We ran r2SCAN calculations in the unnamed code for 7 crystals of space group Pmn2_1 and report their minimum direct gap and static permittivity in the following table.

```
crystal    minimum direct gap (eV)  static relative permittivity
In2TeS                        1.59                          15.5
Ga2AsP                        1.58                          12.4
GaInP2                        1.46                          12.2
YHO2                          5.59                          11.7
Li2CdSnS4                     2.47                           7.5
Li3VO4                        4.52                           6.5
Li3TaO4                       6.25                           6.1
```

At the top of the range in static permittivity sits In2TeS with 15.5, and at the bottom Li3TaO4 with 6.1. In most cases, the crystal with the higher static permittivity has the smaller minimum direct gap. An example that does not fit is In2TeS, whose static permittivity (15.5) is higher than that of GaInP2 (12.2), although its minimum direct gap (1.59 eV) is larger than that of GaInP2 (1.46 eV). The mean static permittivity is 6.7 among the 3 crystals that contain lithium and 12.9 among all others.